The elastic constant C33 and lattice parameter a of 9 crystals of space group I-42m that contain tellurium in this table come from r2SCAN calculations in VASP.

| crystal | C33 (GPa) | a (Å) |
|---|---|---|
| In4GeP2Te | 79.1 | 6.13 |
| Cu2HgSiTe4 | 71.1 | 6.15 |
| NbCu3Te4 | 70.8 | 6.02 |
| In4GeSb2Te | 62.9 | 6.48 |
| Au2HgSiTe4 | 60.9 | 6.35 |
| In4GeBi2Te | 56.6 | 6.57 |
| AlCd2AgTe4 | 55.4 | 6.46 |
| Ga2HgTe4 | 40.9 | 5.99 |
| In2HgTe4 | 36.7 | 6.27 |

The largest lattice parameter a belongs to In4GeBi2Te (6.57 Å), the smallest to Ga2HgTe4 (5.99 Å). The lattice parameter a does not follow the elastic constant C33 in any clear way here. Mean lattice parameter a: 6.39 Å for the 3 crystals that contain germanium, 6.21 Å for the rest.